Data: maximum gap near the Fermi level and maximum atomic spin moment of 7 point defects in crystals that contain oxygen, each value calculated in Quantum ESPRESSO 7.5 with PBE. The crystal structures had been relaxed with r2SCAN beforehand.

| crystal | crystal structure | defect | max. gap near the Fermi level (eV) | max. spin moment of an atom (μB) |
|---|---|---|---|---|
| CsAuO | I4/mmm | 25% F | 0.89 | 0.149 |
| KAgO2 | Cmcm | 25% Sr | 1.04 | 0.185 |
| ZrO2 | P4_2/nmc | P-doped, cell of 24 atoms | 1.57 | 0.300 |
| Ba3Ti2SnO9 | Cmm2 | 5.56% N | 1.67 | 0.625 |
| GeO2 | P4_2/mnm | Ge vacancy, cell of 23 atoms | 1.87 | 0.509 |
| Y2TaNbO8 | P2 | 12.5% N | 2.11 | 0.493 |
| ZrHfO4 | P-4m2 | Hf vacancy, cell of 23 atoms | 2.73 | 0.672 |

The largest maximum atomic spin moment belongs to the Hf vacancy in ZrHfO4 (0.672 μB), the smallest maximum atomic spin moment to CsAuO with 25% F (0.149 μB). A larger maximum gap near the Fermi level generally goes with a larger maximum atomic spin moment. Compare Y2TaNbO8 with 12.5% N with Ba3Ti2SnO9 with 5.56% N: the maximum gap near the Fermi level is 2.11 eV and 1.67 eV, so Y2TaNbO8 with 12.5% N has the larger maximum gap near the Fermi level. The maximum atomic spin moment of Y2TaNbO8 with 12.5% N (0.493 μB) is nevertheless smaller than that of Ba3Ti2SnO9 with 5.56% N (0.625 μB).